**Mean nearest-neighbour distance and surface energy across a set of films that contain palladium**

Using SevenNet-0 calculations run in SevenNet, the mean nearest-neighbour distance and surface energy were determined for 9 films that contain palladium. The results are shown below.

| crystal | crystal structure | film | mean nearest-neighbour distance (Å) | surface energy (J/m²) |
|---|---|---|---|---|
| SrPd2As2(100) | I4/mmm | 6.5 Å | 2.64 | 0.51 |
| Mg3Pd(111) | Cu3Au type | 9.6 Å | 2.83 | 0.67 |
| PdRuGe2(100) | P2_1 | 9.7 Å | 2.52 | 0.69 |
| In2NiAgPd(11-20) | P3m1 | 6.5 Å | 2.66 | 0.79 |
| MgPdO2(10-10) | R-3m | 3.5 Å | 2.00 | 0.81 |
| Pd2SiGe(100) | Pmn2_1 | 5.2 Å | 2.44 | 0.81 |
| PdPtSiGe(010) | P2_1/m | 7.2 Å | 2.42 | 0.85 |
| Pd3P(010) | Pnma | 3.7 Å | 2.33 | 1.18 |
| Ni4Pd(100) | C2/m | 7.2 Å | 2.41 | 1.61 |

On the whole, the mean nearest-neighbour distance runs against the surface energy, with crystals of higher surface energy mostly showing a smaller mean nearest-neighbour distance. A counterexample is provided by Ni4Pd(100), whose surface energy of 1.61 J/m² is higher than the 0.81 J/m² of MgPdO2(10-10), while its mean nearest-neighbour distance of 2.41 Å is larger than that of MgPdO2(10-10), which is 2.00 Å. At 2.83 Å, the mean nearest-neighbour distance of Mg3Pd(111) is largest among these crystals, and at 2.00 Å, that of MgPdO2(10-10) is smallest.